Let's look at 6 films that contain rubidium. We use VASP with r2SCAN to calculate their density of states near the Fermi level and work function, and the table sums them up. The geometry comes from another method: we relax each crystal structure with PBEsol before computing anything else.

| crystal | crystal structure | film | DOS within 0.2 eV of the Fermi level (states/eV per atom) | work function (eV) |
|---|---|---|---|---|
| Rb3K2O10(100) | – | 10 Å, K at the surface | 2.02 | 4.3 |
| Cs2Rb3O10(100) | – | 10 Å, Cs at the surface | 1.95 | 3.7 |
| Rb3Ba2O10(100) | – | 10 Å, Ba at the surface | 1.82 | 3.8 |
| Cs5Rb2Y7(10-10) | – | 8 Å, Rb at the surface | 1.55 | 2.3 |
| CsRb3(110) | Fm-3m | 12.0 Å | 0.90 | 2.2 |
| RbHg2(100) | Imma | 10.6 Å | 0.53 | 2.7 |

Density of states near the Fermi level and work function tend to move together here: a higher density of states near the Fermi level usually comes with a larger work function. Cs2Rb3O10(100) breaks this: its density of states near the Fermi level is 1.95 states/eV per atom against 1.82 states/eV per atom for Rb3Ba2O10(100), so it has the higher density of states near the Fermi level, yet its work function of 3.7 eV is smaller than the 3.8 eV of Rb3Ba2O10(100). Among these crystals, 3 contain oxygen. Their work function averages 3.9 eV, compared with 2.4 eV for the others. If we scan the work function column, Rb3K2O10(100) comes out on top and CsRb3(110) ends up at the bottom.